# Calculated values of basal-plane thermal expansion coefficient at 300 K, heat capacity at 300 K and Poisson's ratio for crystals that contain nickel

We calculate the basal-plane thermal expansion coefficient at 300 K, heat capacity at 300 K and Poisson's ratio of 13 crystals that contain nickel with PET-OMAD-S in UPET 0.3.1, and the table below gives the results.

```
crystal           basal-plane thermal expansion coefficient at 300 K (×10⁻⁶/K)  isobaric heat capacity at 300 K (J/(K·mol of atoms))  Poisson's ratio
NiS (NiAs type)                                                            −13                                                 24.55             0.44
NiRu3 (P-6m2)                                                                6                                                 23.37             0.29
NiIrRu2 (P-6m2)                                                              6                                                 23.59             0.29
NiIr3 (P-6m2)                                                                6                                                 24.13             0.30
TaNi3 (I4/mmm)                                                               6                                                 23.66             0.29
InNi (P6/mmm)                                                                7                                                 24.19             0.32
Co3NiSi4 (R3)                                                                9                                                 21.70             0.29
NiTe (NiAs type)                                                            11                                                 24.88             0.35
Al3Ni2 (P-3m1)                                                              12                                                 22.31             0.23
NiCu3 (P-6m2)                                                               13                                                 23.90             0.34
NiSb (NiAs type)                                                            15                                                 24.57             0.30
AlNi (R-3m)                                                                 16                                                 22.88             0.31
Ni3Pb2Se2 (R-3m)                                                            29                                                 25.19             0.33
```

Sorting the rows by Poisson's ratio shows that the heat capacity at 300 K mostly grows along with it, so a higher Poisson's ratio tends to mean a higher heat capacity at 300 K. NiCu3 and NiSb go against this tendency: NiCu3 has the higher Poisson's ratio (0.34 against 0.30), yet its heat capacity at 300 K is lower, 23.90 J/(K·mol of atoms) against 24.57 J/(K·mol of atoms). Al3Ni2 gives the lowest Poisson's ratio we find in this table, 0.23, while NiS gives the highest Poisson's ratio, 0.44.